The density and lattice parameter a of crystals of space group P3m1 that contain sulfur

In this section we look at 14 crystals of space group P3m1 that contain sulfur, whose density and lattice parameter a were calculated with PBE+D3(BJ) in GPAW and are given in the table below.

```
crystal     density (g/cm³)   a (Å)
Mo4TeSe5S2            6.884  3.2673
ZrTiSe2S2             4.732  3.5583
TiMo3Se3S5            5.533  3.2319
NbFeW2S8              6.181  3.1867
Re4Se5S3              9.493  3.1430
ZrV2Se5S              5.667  3.4728
ReMo3Se2S6            6.469  3.1605
WMo3Se2S6             6.371  3.1801
TiSn2SeS5             4.493  3.5981
TaMoSeS3              6.720  3.2595
TiSnSe3S              5.387  3.6332
Nb2WMoS8              5.561  3.2229
Ti3V2Se8S2            5.404  3.3948
Ti5Te4Se5S            5.847  3.5414
```

- The density is highest for Re4Se5S3, where it reaches 9.493 g/cm³, and lowest for TiSn2SeS5, where it comes to 4.493 g/cm³.
- In most cases, a crystal with a larger lattice parameter a has a lower density, though this should be read as a tendency rather than a strict rule.
- Looking closely, Mo4TeSe5S2 and NbFeW2S8 do not fit the pattern. The lattice parameter a is 3.2673 Å for Mo4TeSe5S2 and 3.1867 Å for NbFeW2S8, while the density is 6.884 g/cm³ for Mo4TeSe5S2 and 6.181 g/cm³ for NbFeW2S8, so the density of Mo4TeSe5S2 is higher.
- A further exception appears when we compare Ti5Te4Se5S with TiMo3Se3S5. Although Ti5Te4Se5S has a larger lattice parameter a than TiMo3Se3S5, 3.5414 Å as opposed to 3.2319 Å, its density is higher, at 5.847 g/cm³ compared with 5.533 g/cm³.
- Among the crystals, 6 contain titanium. Their density averages 5.233 g/cm³, and that of the others averages 6.668 g/cm³.